Volume per atom and lattice parameter c for a set of crystals with the rutile structure that contain oxygen

This table covers 10 crystals with the rutile structure that contain oxygen. For each, it gives the volume per atom and lattice parameter c, calculated with revTPSS in VASP.

| crystal | volume per atom (Å³) | c (Å) |
|---|---|---|
| IrO2 | 10.82 | 3.19 |
| SnO2 | 12.48 | 3.24 |
| HfO2 | 12.54 | 3.22 |
| SiO2 | 7.91 | 2.69 |
| ZrO2 | 12.98 | 3.27 |
| NbO2 | 12.20 | 2.91 |
| RuO2 | 10.50 | 3.12 |
| TiO2 | 10.63 | 2.98 |
| WO2 | 11.23 | 2.69 |
| GeO2 | 9.39 | 2.89 |

The lattice parameter c largely follows the volume per atom. Crystals with a larger volume per atom mostly show a larger lattice parameter c. An exception is WO2. Its volume per atom of 11.23 Å³ is larger than the 10.50 Å³ of RuO2. Its lattice parameter c of 2.69 Å is smaller than the 3.12 Å of RuO2.

Likewise, NbO2 has a larger volume per atom than IrO2 (12.20 Å³ vs. 10.82 Å³) but a smaller lattice parameter c (2.91 Å vs. 3.19 Å). Consider TiO2 10.63 Å³, ZrO2 12.98 Å³, HfO2 12.54 Å³. Here one element is replaced by the next one down its group. The volume per atom rises at some steps and falls at others.